### Density, mean nearest-neighbour distance and density of states near the Fermi level for a set of crystals that contain lanthanum

Using VASP with PBEsol, we calculated the density, mean nearest-neighbour distance and density of states near the Fermi level of 13 crystals that contain lanthanum. Here are the numbers. The mean atomic mass in the table comes straight from the formula, not from the calculations.

```
crystal             density (g/cm³)  mean nearest-neighbour distance (Å)  DOS within 0.2 eV of the Fermi level (states/eV per atom)  mean atomic mass (u)
LaMgNi4 (F-43m)                7.62                                 2.61                                                       0.98                    66
LaRu3SiSb (P-6m2)              9.07                                 2.62                                                       0.83                    99
La2Ga4NiPd (Amm2)              7.51                                 2.63                                                       0.67                    90
LaIn2Pd (Cmmm)                 8.18                                 2.84                                                       0.57                   119
LaCoSi (P4/nmm)                6.55                                 2.54                                                       0.51                    75
LaRe2SiC (Cmcm)               11.33                                 2.23                                                       0.48                   110
LaNiSi2 (Cmcm)                 6.02                                 2.52                                                       0.43                    63
La2NiCuSb4 (P-4m2)             7.75                                 2.87                                                       0.43                   111
La2NbZnO6 (P4/mmm)             6.97                                 2.11                                                       0.38                    53
LaTiSO2 (P4/mmm)               5.64                                 2.22                                                       0.37                    50
LaGa5Ir (P4/mmm)               8.48                                 2.70                                                       0.31                    97
KLaHfBiO6 (F-43m)              7.42                                 2.23                                                       0.22                    66
LiLaZn4Ge4 (P4mm)              6.16                                 2.60                                                       0.19                    70
```

For the mean nearest-neighbour distance, the range runs from 2.11 Å for La2NbZnO6 up to 2.87 Å for La2NiCuSb4. There is a tendency for a larger mean nearest-neighbour distance to come with a higher mean atomic mass, with some exceptions. The trend does not hold for LaMgNi4 and LaRe2SiC. The mean nearest-neighbour distance is 2.61 Å for LaMgNi4 and 2.23 Å for LaRe2SiC, while the mean atomic mass is 66 u for LaMgNi4, which is lower than the 110 u of LaRe2SiC. A good pair to compare is LaRe2SiC and LaTiSO2. Their mean nearest-neighbour distances are close, at 2.23 Å and 2.22 Å, while their mean atomic masses are well apart, at 110 u and 50 u.